## Point defects in crystals that contain zirconium: defect formation energy and maximum shift of a host atom

We look at 9 point defects in crystals that contain zirconium. Their defect formation energy and maximum shift of a host atom were calculated with PBEsol. The code was VASP 6.6.1.

| crystal | crystal structure | defect | defect formation energy (eV) | max. shift of a host atom (Å) |
|---|---|---|---|---|
| ZrTiInC | P-6m2 | Ti interstitial, cell of 33 atoms | 3.996 | 1.92 |
| ZrTiN2 | P4/mmm | B interstitial, cell of 33 atoms | 4.017 | 0.59 |
| Zr3CN2 | P-3m1 | B interstitial, cell of 25 atoms | 3.343 | 0.46 |
| ZrTiH2 | Pmmm | Zr vacancy, cell of 31 atoms | 2.437 | 0.30 |
| ZrHfO4 | P-4m2 | Li interstitial, cell of 25 atoms | 1.708 | 0.25 |
| ZrHf5N6 | P2/m | O interstitial, cell of 25 atoms | -0.149 | 0.25 |
| ZrHf2TiO8 | I-4 | Ti interstitial, cell of 25 atoms | 1.245 | 0.22 |
| ZrSiC2 | P3m1 | Zr vacancy (site 2 of 3), cell of 35 atoms | 7.140 | 0.19 |
| ZrC | rock salt | Zr vacancy, cell of 31 atoms | 7.548 | 0.10 |

Sorting by defect formation energy gives no clear order in maximum shift of a host atom. The two look unrelated in this set. The largest maximum shift of a host atom in the table belongs to the Ti interstitial in ZrTiInC. The smallest belongs to the Zr vacancy in ZrC.

Group the crystals. 4 of them contain titanium, with a mean maximum shift of a host atom of 0.76 Å. The others give a mean of 0.25 Å. Compare the Ti interstitial in ZrTiInC and the B interstitial in ZrTiN2. The defect formation energy is almost equal (3.996 eV, 4.017 eV). The maximum shift of a host atom is not (1.92 Å, 0.59 Å).

Defect energies are given for neutral defects, with atoms taken from or added to the pure elements.